**Sheets that contain tantalum compared by density of states near the Fermi level and work function**

The table below lists the density of states near the Fermi level and work function of 11 sheets that contain tantalum, as calculated with LDA in GPAW. The geometries were not relaxed with the method used here but beforehand with PBE+D3(BJ).

```
crystal,form,DOS within 0.2 eV of the Fermi level (states/eV per atom),work function (eV)
Ta2PdS6,single layer,0.157,5.830
TaBiSe4,single layer,0.270,5.725
Hf2TaSe4S2,2 layers,0.315,5.352
TaWMoS6,single layer,0.351,6.057
Ta2SiS2,"turned 180°, S over S",0.366,5.353
HfTaSe4,single layer,0.372,5.091
TaSnS4,2 layers,0.400,5.872
TaSnSe4,2 layers,0.417,5.537
TaVSnS6,single layer,0.566,5.819
TaMoSe4,4 layers,0.569,5.718
TaS2,"parallel, S over a hollow",0.746,6.200
```

Knowing the density of states near the Fermi level of a crystal in this table tells us little about its work function. Of all the crystals listed, TaS2 has the highest density of states near the Fermi level (0.746 states/eV per atom) and Ta2PdS6 the lowest (0.157 states/eV per atom).